Elastic constant C33, maximum zone-centre phonon frequency without LO shift and shear modulus for a set of crystals of space group P4/mmm

This table collects calculated elastic constant C33, maximum zone-centre phonon frequency without LO shift and shear modulus for 10 crystals of space group P4/mmm. The calculations were carried out in MACE 0.3.16 with MACE-MPA-0.

| crystal | C33 (GPa) | max. phonon at Γ, no LO shift (cm⁻¹) | shear modulus (GPa) |
|---|---|---|---|
| CoNi9Pt2 | 301.0 | 254.53 | 97.32 |
| FePtIr6 | 531.1 | 195.85 | 180.31 |
| Sr2TiCrO6 | 267.4 | 597.07 | 87.97 |
| CaTi2SnO6 | 333.3 | 737.97 | 92.79 |
| ZnFeCo2 | 216.6 | 226.95 | 85.18 |
| TaAlRu2 | 495.9 | 351.82 | 132.02 |
| Ge4Te3Se | 143.9 | 155.62 | 31.45 |
| CsBaI2Cl | 37.5 | 205.44 | 5.48 |
| CaNb2PbO6 | 293.4 | 603.97 | 50.70 |
| VWGe4 | 277.2 | 228.27 | 105.40 |

Looking at the shear modulus, the two ends of the range are FePtIr6 at 180.31 GPa and CsBaI2Cl at 5.48 GPa. Crystals whose shear modulus is higher mostly turn out to have a higher elastic constant C33 as well. Sr2TiCrO6 goes against this. Its shear modulus is higher than that of CaNb2PbO6 (87.97 GPa against 50.70 GPa), yet its elastic constant C33 is lower (267.4 GPa against 293.4 GPa).